The table lists minimum direct gap, ionisation energy and electron affinity for 12 films with (11-20) faces, calculated with PBEsol in VASP. Structure relaxation precedes these calculations and uses PBE.

| crystal | crystal structure | film | minimum direct gap (eV) | ionisation energy (eV) | electron affinity (eV) |
|---|---|---|---|---|---|
| YAlN2(11-20) | R3m | 3.4 Å | 1.5 | 3.334 | 1.991 |
| KYS2(11-20) | R-3m | 8.1 Å | 2.5 | 4.734 | 2.256 |
| BN(11-20) | wurtzite | 11.5 Å | 4.2 | 6.747 | 2.823 |
| Ge(11-20) | P6_3/mmc | 6.1 Å, H-capped | 2.1 | 4.953 | 3.129 |
| ZnTe(11-20) | wurtzite | 8.7 Å | 2.0 | 5.413 | 3.444 |
| Al4C3(11-20) | R-3m | 8.4 Å | 1.2 | 4.811 | 3.859 |
| Al2AsP(11-20) | P3m1 | 7.9 Å | 1.8 | 5.686 | 3.924 |
| InP(11-20) | wurtzite | 8.4 Å | 1.4 | 5.403 | 4.003 |
| Al2PN(11-20) | R3m | 7.0 Å | 1.3 | 5.310 | 4.010 |
| CuAgCl2(11-20) | P3m1 | 7.9 Å | 1.3 | 5.513 | 4.213 |
| InSb(11-20) | wurtzite | 7.0 Å | 1.1 | 4.958 | 4.235 |
| Al2TeC(11-20) | R3m | 5.5 Å | 0.2 | 4.405 | 4.241 |

Sorting by minimum direct gap roughly reverses the order by electron affinity: the larger the minimum direct gap, the smaller the electron affinity, on the whole. Compare Ge(11-20) with YAlN2(11-20): the minimum direct gap of Ge(11-20) is larger at 2.1 eV (against 1.5 eV), but its electron affinity of 3.129 eV is larger than the 1.991 eV of YAlN2(11-20). Averaged over the 5 crystals that contain aluminium, the minimum direct gap is 1.2 eV. The others average 2.1 eV. Of all entries, Al2TeC(11-20) shows the smallest minimum direct gap, 0.2 eV, and BN(11-20) the largest minimum direct gap, 4.2 eV.